### Crystals of space group P-6m2: densities of states near the Fermi level

We calculated the densities of states near the Fermi level of 11 crystals of space group P-6m2. The method was r2SCAN, and the runs were done in VASP. The atoms were not relaxed in these runs. That step had been done before, with PBEsol. Keep in mind that the mean atomic mass is not computed. It is fixed by the formula.

| crystal | mean atomic mass (u) | DOS within 0.2 eV of the Fermi level (states/eV per atom) |
|---|---|---|
| HfTiC2 | 62.59 | 0.124 |
| GaIn2FeTe6 | 112.08 | 0.440 |
| Fe2TeSe | 79.57 | 0.812 |
| Sc2V | 46.95 | 0.774 |
| Pd4Bi3Sb | 146.80 | 0.461 |
| Zr2V | 77.80 | 1.151 |
| Cu6SeC | 59.03 | 0.178 |
| Cu5Sn | 72.74 | 0.313 |
| Mn3Cd2Fe3 | 69.65 | 0.678 |
| Ta2MoN3 | 83.31 | 0.373 |
| TaW4C5 | 97.64 | 0.246 |

In the table, Zr2V has the highest density of states near the Fermi level. That value is 1.151 states/eV per atom. At the other end sits HfTiC2, with 0.124 states/eV per atom. Now compare the mean atomic mass with the density of states near the Fermi level. In this table there is no clear relation between them. 3 of the crystals contain carbon. Their average density of states near the Fermi level comes to 0.183 states/eV per atom. The other crystals average 0.625 states/eV per atom.